Here we collect 11 crystals of space group P2/m that contain fluorine and list their lattice parameter a and lattice parameter b. All values were calculated with PET-MAD-S 1.6, using UPET.

```
crystal,a (Å),b (Å)
La4H2N3F,6.17,3.975
NaLi2F3,5.22,2.993
AlSbP2F2,4.97,4.114
BaSiF6,4.62,3.469
BaSnF6,4.59,3.744
BaTiF6,4.56,3.599
LaYF6,4.50,4.070
LaLuF6,4.46,4.031
LaScF6,4.39,3.974
LuYF6,4.30,3.905
LuScF6,4.15,3.790
```

If you look for a link between lattice parameter a and lattice parameter b in these data, you will not find a clear one. Of all the crystals listed, La4H2N3F has the largest lattice parameter a (6.17 Å) and LuScF6 the smallest (4.15 Å).